For 17 films that contain indium, we calculated mean nearest-neighbour distance and surface energy with SevenNet-0+D3(BJ) in SevenNet. The results are in the table.

| crystal | crystal structure | film | mean nearest-neighbour distance (Å) | surface energy (J/m²) |
|---|---|---|---|---|
| InAlN2(110) | I-42d | 10.1 Å | 1.929 | 2.0 |
| ScAlInN3(11-20) | P3m1 | 6.2 Å | 2.004 | 2.0 |
| Sc3InN4(100) | I4/mmm | 11.3 Å | 2.216 | 1.5 |
| GaInO3(0001) | R-3 | 9.4 Å | 1.998 | 1.3 |
| InGaZnO4(11-20) | R3m | 5.0 Å | 1.949 | 1.3 |
| In2O3(0001) | R-3c | 9.8 Å | 2.096 | 1.3 |
| AlGaIn2O6(11-20) | R-3 | 10.5 Å | 1.940 | 1.1 |
| Sc3AlIn2N6(100) | C2/m | 20.3 Å | 2.162 | 1.0 |
| InCuO2(11-20) | P6_3/mmc | 6.6 Å | 1.905 | 1.0 |
| Al2Ga2InP5(100) | Imm2 | 5.9 Å | 2.362 | 1.0 |
| CaIn2P2(11-20) | P6_3/mmc | 6.0 Å | 2.597 | 0.9 |
| Ba3In2O6(101) | I4/mmm | 12.3 Å | 2.268 | 0.8 |
| LiInF4(010) | Pbcn | 17.6 Å | 1.986 | 0.7 |
| GaInAsP(11-20) | P3m1 | 8.1 Å | 2.435 | 0.6 |
| AlIn2SbAs2(010) | Imm2 | 6.5 Å | 2.587 | 0.6 |
| Ga2In3Sb5(100) | C2 | 20.1 Å | 2.749 | 0.6 |
| GaIn4Sb3As2(010) | Cm | 8.9 Å | 2.651 | 0.5 |

In mean nearest-neighbour distance, InCuO2(11-20) sits at the bottom with 1.905 Å. Ga2In3Sb5(100) sits at the top with 2.749 Å. In most cases, the crystal with the higher surface energy has the smaller mean nearest-neighbour distance. Not all crystals follow this. ScAlInN3(11-20) has a higher surface energy than InCuO2(11-20), 2.0 J/m² against 1.0 J/m². Its mean nearest-neighbour distance, 2.004 Å, is still larger than the 1.905 Å of InCuO2(11-20). The same holds for Sc3InN4(100) and LiInF4(010). Sc3InN4(100) has a higher surface energy than LiInF4(010) (1.5 J/m² and 0.7 J/m²). Its mean nearest-neighbour distance, however, is larger (2.216 Å and 1.986 Å).